Minimum direct gap, ionisation energy and electron affinity of sheets that contain selenium

The table lists minimum direct gap, ionisation energy and electron affinity for 14 sheets that contain selenium, calculated with LAK in VASP 6.6.1. Structures used in these calculations had been relaxed with PBE+D3(BJ).

\begin{tabular}{lrrrr}
\hline
crystal & form & minimum direct gap (eV) & ionisation energy (eV) & electron affinity (eV) \\
\hline
WMoSe4 & 2 layers & 1.5 & 5.2 & 3.8 \\
WSe2 & single layer & 1.9 & 5.2 & 3.4 \\
GaSe & turned 180°, Se over a hollow & 2.3 & 5.7 & 3.5 \\
In2SeS & 2 layers & 2.2 & 5.9 & 3.6 \\
ZrHfSe2S2 & 2 layers & 1.0 & 6.1 & 5.1 \\
HfSe2 & 2 layers & 1.9 & 5.8 & 4.9 \\
SnSe2 & 2 layers & 1.5 & 6.3 & 5.1 \\
Sb4Se5S & 2 layers & 1.4 & 5.2 & 4.0 \\
MoSe2 & 5 layers & 1.6 & 5.1 & 4.1 \\
GeSeS & 2 layers & 1.0 & 6.1 & 5.8 \\
ZrSn3Se8 & single layer & 0.7 & 6.4 & 5.6 \\
Mo2Se3S & 2 layers & 1.5 & 5.6 & 4.2 \\
GeSn2Se6 & single layer & 1.3 & 6.2 & 5.2 \\
Bi2TeSe2 & turned 180°, Se over Bi & 1.3 & 5.7 & 4.5 \\
\hline
\end{tabular}

Of all entries, ZrSn3Se8 has the highest ionisation energy, 6.4 eV, and MoSe2 the lowest, 5.1 eV. The data show a tendency for a higher ionisation energy to go with a larger electron affinity. GaSe and MoSe2 deviate from this tendency. GaSe has the higher ionisation energy of the two (5.7 eV against 5.1 eV), yet its electron affinity is smaller than that of MoSe2 (3.5 eV against 4.1 eV). Of the crystals in the table, 3 contain tin. Their mean ionisation energy is 6.3 eV, compared with 5.6 eV for the others.